Computed longitudinal speed of sound and lattice parameter a across crystals of the Cu3Au type

The table lists the longitudinal speed of sound and lattice parameter a of 15 crystals of the Cu3Au type, calculated with PBEsol in CP2K.

| crystal | longitudinal speed of sound (km/s) | a (Å) |
|---|---|---|
| NbPt3 | 4.8 | 3.95 |
| AlNi3 | 6.5 | 3.53 |
| Al3Cu | 6.1 | 3.91 |
| NbCd3 | 4.4 | 4.26 |
| Cd3Mo | 4.4 | 4.20 |
| AgPb3 | 2.5 | 4.81 |
| CaIn3 | 3.4 | 4.66 |
| TiPt3 | 5.0 | 3.90 |
| TiPd3 | 5.8 | 3.88 |
| AlPd3 | 5.3 | 3.86 |
| SnPb3 | 2.5 | 4.98 |
| TiNi3 | 6.7 | 3.56 |
| TaCd3 | 4.1 | 4.25 |
| TaPt3 | 4.5 | 3.95 |
| Ag3Pb | 3.2 | 4.29 |

Of all the entries, SnPb3 has the largest lattice parameter a, at 4.98 Å. The smallest lattice parameter a, 3.53 Å, is found for AlNi3. The longitudinal speed of sound and the lattice parameter a broadly run in opposite directions: crystals with a higher longitudinal speed of sound generally have a smaller lattice parameter a. Compare Al3Cu with AlPd3: the longitudinal speed of sound is 6.1 km/s against 5.3 km/s, so higher for Al3Cu, while the lattice parameter a of Al3Cu is larger, 3.91 Å against 3.86 Å. Of the entries, 3 contain lead. Their mean lattice parameter a is 4.69 Å, compared with 3.99 Å for the others. The lattice parameter a climbs steadily down the group: TiNi3 3.56 Å, TiPd3 3.88 Å, TiPt3 3.90 Å.